## Crystals that contain cobalt compared by density and volume per atom

Using UPET 0.3.1 at the PET-OMat-S level, we computed the density and volume per atom of 17 crystals that contain cobalt. The table collects these results. Mind that the mean atomic mass was not calculated in the same sense as the other columns: it is fixed by the chemical formula.

| crystal | structure | mean atomic mass (u) | density (g/cm³) | volume per atom (Å³) |
|---|---|---|---|---|
| CoTe2 | Pnnm | 105 | 7.9 | 21.991 |
| In2Co3Cu3Bi2 | Pmm2 | 102 | 9.5 | 17.709 |
| DyCoSi | Pnma | 83 | 8.3 | 16.585 |
| GaCo3SnS2 | R-3m | 61 | 6.8 | 14.873 |
| Co2GeSeS2 | P2_1 | 56 | 6.3 | 14.661 |
| Al3CoCu | P3m1 | 41 | 4.8 | 14.212 |
| TiAlCoPt | Pmmm | 82 | 9.8 | 13.985 |
| CoIr2 | Immm | 148 | 18.5 | 13.292 |
| Zn8Co5 | I-43m | 63 | 8.2 | 12.792 |
| AlCo2Pt | Pmmm | 85 | 11.0 | 12.773 |
| ZrCo6Si3Ge3 | P-6m2 | 57 | 7.5 | 12.691 |
| MnCo2CuGe2 | P-3m1 | 64 | 8.5 | 12.449 |
| MnFeCoNi6Pd3 | Pm | 70 | 9.4 | 12.348 |
| ZrHfCo6B | P4mm | 70 | 9.7 | 12.035 |
| Fe4CoNi2Pd | Amm2 | 63 | 8.8 | 11.959 |
| Co2NiCu | R3m | 60 | 9.0 | 11.049 |
| FeCoNi2 | P4/mmm | 58 | 8.8 | 10.999 |

Compare the mean atomic mass with the density: where one is higher, the other is usually higher too. The tendency does not hold for CoTe2 and Co2NiCu. The mean atomic mass of CoTe2 is higher, 105 u against 60 u, but its density, 7.9 g/cm³, is lower than that of Co2NiCu, 9.0 g/cm³. The lower density of CoTe2 comes from how much space its atoms occupy. Its volume per atom is 21.991 Å³, compared with 11.049 Å³ for Co2NiCu, and this outweighs its heavier atoms. Because density is mean atomic mass over volume per atom, nothing more is needed to explain the result. The density is highest for CoIr2, at 18.5 g/cm³, and lowest for Al3CoCu, at 4.8 g/cm³.